### How point defects in crystals that contain arsenic compare in change in volume per atom and maximum gap near the Fermi level

Here are 8 point defects in crystals that contain arsenic, each with its change in volume per atom and maximum gap near the Fermi level. The numbers come from calculations with rVV10, run in the unnamed code.

```
crystal    crystal structure                      defect  change in volume (%)  max. gap near the Fermi level (eV)
GeAs2Te4                R-3m                    12.5% Bi                 2.493                                 0.2
Ge2As2Te5              P-3m1                    12.5% Sb                 1.089                                 0.2
As2Te3                   P-1  Bi-doped, cell of 50 atoms                 1.019                                 0.4
AsS2                    P2_1                    2.08% Te                 0.921                                 1.0
Sn2AsPCl2                 Pm                       25% S                 0.491                                 1.1
As2S3                   C2/m   C-doped, cell of 30 atoms                 0.303                                 0.8
SbAs3Te6              P2_1/m   P-doped, cell of 40 atoms                −0.277                                 0.3
BiSbAs2O8                 Pm  Si-doped, cell of 36 atoms                −1.921                                 2.8
```

Crystals with a larger change in volume per atom tend to have a smaller maximum gap near the Fermi level. AsS2 with 2.08% Te and P-doped SbAs3Te6 go against this tendency. AsS2 with 2.08% Te has the larger change in volume per atom, 0.921 % against −0.277 %. Yet its maximum gap near the Fermi level is larger, 1.0 eV against 0.3 eV. Split the table in two. The 4 crystals that contain tellurium average 1.081 % in change in volume per atom, and the remaining ones average −0.052 %.